Mean nearest-neighbour distance, formation energy and Fermi velocity of crystals of space group P4/mmm

This table covers 10 crystals of space group P4/mmm and gives mean nearest-neighbour distance, formation energy and Fermi velocity for each. The values come from PBE calculations run in GPAW.

```
crystal   mean nearest-neighbour distance (Å)  formation energy (eV/atom)  mean Fermi velocity (×10⁵ m/s)
Zn2CuAg                                  2.62                       -0.07                            12.0
Cd2CuAg                                  2.82                       -0.01                            11.9
AlSnAsSe                                 2.83                       -0.21                             9.4
AlNi                                     2.51                       -0.65                             7.2
ZnSnTe2                                  3.22                        0.10                             7.1
TaVCN                                    2.15                       -0.72                             5.1
NbAlCo2                                  2.53                       -0.36                             3.8
VBrO2                                    2.01                       -1.56                             2.8
Co2Cu                                    2.38                        0.77                             2.4
NaCuF2                                   2.28                       -1.72                             1.8
```

ZnSnTe2 has the largest mean nearest-neighbour distance in the table, 3.22 Å. VBrO2 has the smallest mean nearest-neighbour distance, 2.01 Å. Where the formation energy is higher, the mean nearest-neighbour distance is mostly larger too. Compare Co2Cu with AlSnAsSe. The formation energy is 0.77 eV/atom for Co2Cu and -0.21 eV/atom for AlSnAsSe. The mean nearest-neighbour distance is 2.38 Å and 2.83 Å. So Co2Cu has the higher formation energy and yet the smaller mean nearest-neighbour distance.